# Results: electron affinity, ionisation energy, band gap and mean nearest-neighbour distance for films that contain cadmium

The table below lists the electron affinity, ionisation energy, band gap and mean nearest-neighbour distance of 10 films that contain cadmium, which I calculated with PBEsol in VASP.

| crystal | crystal structure | film | electron affinity (eV) | ionisation energy (eV) | band gap (eV) | mean nearest-neighbour distance (Å) |
|---|---|---|---|---|---|---|
| Cd2Si2AsP3(11-20) | – | 8 Å, As at the surface | 4.564 | 5.04 | 0.476 | 2.298 |
| CdPbTe2(11-20) | R-3m | 4.4 Å | 3.931 | 4.93 | 0.997 | 2.833 |
| CdS(110) | zinc blende | 14.4 Å | 4.563 | 5.97 | 1.405 | 2.493 |
| Cd5SeS4(11-20) | R3m | 8.3 Å | 4.337 | 5.93 | 1.594 | 2.486 |
| Cd2SnTeSe2(11-20) | P-3m1 | 4.2 Å | 4.041 | 5.35 | 1.306 | 2.650 |
| MnCdTe2(11-20) | P3m1 | 4.5 Å | 4.198 | 4.98 | 0.784 | 2.672 |
| CdSe(10-10) | wurtzite | 14.9 Å | 4.683 | 5.69 | 1.004 | 2.602 |
| Mg2ZnCdO4(110) | P4mm | 6.6 Å | 3.555 | 4.89 | 1.332 | 2.100 |
| CdO(11-20) | wurtzite | 9.1 Å | 5.352 | 5.93 | 0.579 | 2.150 |
| Cd5Se2S3(100) | I-4m2 | 4.2 Å | 3.859 | 5.75 | 1.891 | 2.485 |

In this set, knowing the ionisation energy of a crystal tells me little about its mean nearest-neighbour distance.